Computed c-axis Drude plasma energy, lattice parameter a and basal-plane product of resistivity and mean free path across crystals of the NiAs type

We report the c-axis Drude plasma energy, lattice parameter a and basal-plane product of resistivity and mean free path of 11 crystals of the NiAs type. The values were obtained from PBE calculations in VASP 6.6.1.

```
crystal,c-axis Drude plasma energy (eV),a (Å),basal-plane product of resistivity and mean free path (×10⁻¹⁶ Ω m²)
NbAs,2.279,3.40,26.285
VP,3.482,3.14,16.035
CuRh,3.897,2.67,5.417
TiAs,4.033,3.66,17.549
CoAs,5.023,3.56,7.623
PtPb,5.228,4.38,9.186
NiS,5.489,3.45,15.402
AuHg,5.590,4.49,14.434
CoIr,5.786,2.67,5.823
PtSb,6.159,4.23,10.156
ZrN,7.251,3.19,28.251
```

The lattice parameter a does not follow the c-axis Drude plasma energy in any clear way here. With c-axis Drude plasma energy values of 5.489 eV and 5.590 eV, NiS and AuHg are close in c-axis Drude plasma energy. Their lattice parameter a values, 3.45 Å and 4.49 Å, are clearly apart.